# Calculated volume per atom and density of crystals of space group R-3c

Using SevenNet 0.13.0 at the SevenNet-0 level, the volume per atom and density were computed for 11 crystals of space group R-3c, and the table below reports them. No calculation is needed for the mean atomic mass, since it follows from the formula alone.

```
crystal	volume per atom (Å³)	density (g/cm³)	mean atomic mass (u)
MnCO3	10.8	3.5	22.99
LiAsO3	11.7	3.7	25.97
Al2O3	8.8	3.9	20.39
ZnCO3	9.8	4.2	25.08
CaNbO3	12.8	4.7	36.20
RhF3	13.0	5.1	39.98
InBO3	10.9	5.3	34.73
Ga2O3	10.1	6.2	37.49
LaFeO3	12.5	6.4	48.55
In2O3	13.3	6.9	55.53
Tl2O3	15.1	10.1	91.35
```

Looking at the volume per atom column, Tl2O3 stands at the top with 15.1 Å³, whereas Al2O3, at 8.8 Å³, has the smallest volume per atom of the table. Across the table, crystals with a higher mean atomic mass mostly have a larger volume per atom as well, although the link is not strict. The comparison between Ga2O3 and LiAsO3 departs from this pattern, since Ga2O3 has the higher mean atomic mass, 37.49 u against 25.97 u, while its volume per atom is smaller, 10.1 Å³ against 11.7 Å³. The series Al2O3 8.8 Å³, Ga2O3 10.1 Å³, In2O3 13.3 Å³, Tl2O3 15.1 Å³ differs in a single element that descends one group, and along it the volume per atom goes up each time.